# Maximum shift of a host atom and gap between filled and empty levels in point defects in crystals that contain hafnium

Listed are 9 point defects in crystals that contain hafnium with their maximum shift of a host atom and gap between filled and empty levels, as calculated with PBEsol in GPAW 26.7.0.

| crystal | crystal structure | defect | max. shift of a host atom (Å) | gap between filled and empty levels (eV) |
|---|---|---|---|---|
| HfNbS4 | – | Hf vacancy, sheet, cell of 35 atoms | 0.15 | 0.0 |
| HfTi2Se6 | – | Ti vacancy, sheet, cell of 35 atoms | 0.09 | 0.0 |
| HfPdSi | Pnma | Hf vacancy, cell of 23 atoms | 0.10 | 0.0 |
| Hf3Si3P8 | C2 | Hf-on-Si antisite (6-fold site), cell of 28 atoms | 0.24 | 0.0 |
| Zr2HfS6 | P-3m1 | S interstitial, cell of 37 atoms | 1.47 | 0.5 |
| ZrHf2GeO8 | I-42m | Hf interstitial, cell of 25 atoms | 0.57 | 0.7 |
| Cs2HfCl6 | Fm-3m | Hf vacancy, cell of 35 atoms | 1.18 | 0.8 |
| HfTi3O8 | Cmmm | Hf-on-Ti antisite (site 1 of 2), cell of 24 atoms | 0.11 | 2.2 |
| Sr2HfTiO6 | I4/m | Hf-on-Ti antisite, cell of 40 atoms | 0.14 | 2.9 |

The maximum shift of a host atom ranges from 0.09 Å for the Ti vacancy in HfTi2Se6 to 1.47 Å for the S interstitial in Zr2HfS6. The gap between filled and empty levels of these crystals shows no clear dependence on their maximum shift of a host atom. The mean maximum shift of a host atom is 0.11 Å for the 3 crystals that contain titanium and 0.62 Å for the remainder.